### Films with (10-11) faces: density of states near the Fermi level and work function

Calculations with PBE in GPAW provided the density of states near the Fermi level and work function for the 6 films with (10-11) faces in the following table. With PBEsol, the crystal structures had been relaxed prior to the calculations reported here.

| crystal | crystal structure | film | DOS within 0.2 eV of the Fermi level (states/eV per atom) | work function (eV) |
|---|---|---|---|---|
| BaGe3(10-11) | P6_3/mmc | 11.5 Å | 0.24 | 3.61 |
| Zr(10-11) | hcp | 12.1 Å | 1.41 | 3.86 |
| CaSi2(10-11) | R-3m | 9.7 Å | 0.54 | 3.91 |
| InAuSn(10-11) | R-3m | 8.0 Å | 0.34 | 4.04 |
| NbCo6Ge6(10-11) | P6/mmm | 3.7 Å | 0.90 | 4.52 |
| Ni3S2(10-11) | R32 | 12.0 Å | 0.49 | 4.60 |

At 1.41 states/eV per atom, the density of states near the Fermi level of Zr(10-11) is the highest in the table, while BaGe3(10-11) has the lowest, 0.24 states/eV per atom. The work function and the density of states near the Fermi level show no clear relation in this table.